Crystals of space group Pmm2 that contain platinum: calculated Young's modulus, minimum optical phonon frequency and maximum zone-centre phonon frequency without LO shift

The table lists the Young's modulus, minimum optical phonon frequency and maximum zone-centre phonon frequency without LO shift of 10 crystals of space group Pmm2 that contain platinum. All values were calculated with PET-OMat-S in UPET.

| crystal | Young's modulus (GPa) | min. optical phonon at Γ (cm⁻¹) | max. phonon at Γ, no LO shift (cm⁻¹) |
|---|---|---|---|
| Pd2PtRuSi8 | 28 | 46 | 360 |
| AgPtW2 | 157 | 48 | 201 |
| MnFe2Pd8Pt | 168 | 68 | 208 |
| Fe3NiPdPt | 184 | 72 | 240 |
| Co3NiPdPt | 224 | 78 | 241 |
| FeCoNi3Pt3 | 232 | 86 | 244 |
| Ni6PdPt | 172 | 100 | 257 |
| Co2Ni3Pd2Pt | 217 | 102 | 241 |
| Fe2Ni4PtIr | 229 | 102 | 256 |
| CoNi6Pt | 205 | 120 | 271 |

The minimum optical phonon frequency and the Young's modulus tend to rise together. Where the minimum optical phonon frequency is higher, the Young's modulus is mostly higher too. Compare CoNi6Pt with FeCoNi3Pt3. The minimum optical phonon frequency is higher for CoNi6Pt (120 cm⁻¹) than for FeCoNi3Pt3 (86 cm⁻¹). Still, the Young's modulus of CoNi6Pt is lower, at 205 GPa against 232 GPa. Likewise, Ni6PdPt has a higher minimum optical phonon frequency than Co3NiPdPt (100 cm⁻¹ and 78 cm⁻¹). Its Young's modulus does not follow. It is lower, with 172 GPa for Ni6PdPt and 224 GPa for Co3NiPdPt. If only the 7 crystals that contain nickel are counted, the mean Young's modulus is 209 GPa. The other crystals give a mean of 118 GPa.